### Fermi velocity and density of crystals of two elements

Values for Fermi velocity and density of 13 crystals of two elements come from AM05 calculations run in SIESTA.

```
crystal    structure  mean Fermi velocity (×10⁵ m/s)  density (g/cm³)
TiCo         WC type                           2.224            6.838
SrLa            Cmmm                           2.490            4.501
GaCo       CsCl type                           2.753            9.276
TiRh            R-3m                           4.195            8.442
NiSe     zinc blende                           5.187            6.154
AuPd            R-3m                           5.215           15.960
ScRu       CsCl type                           5.270            7.617
Ta3Mo         P4/mmm                           5.567           15.619
MoN          WC type                           6.399            9.206
LiSi            Immm                           6.532            1.565
GeS          WC type                           7.066            4.448
WSi2          P6/mmm                           8.267            9.672
LiZn            R-3m                           9.820            4.379
```

I see no consistent link between the Fermi velocity and the density in these data. AuPd has the highest density (15.960 g/cm³), LiSi the lowest (1.565 g/cm³).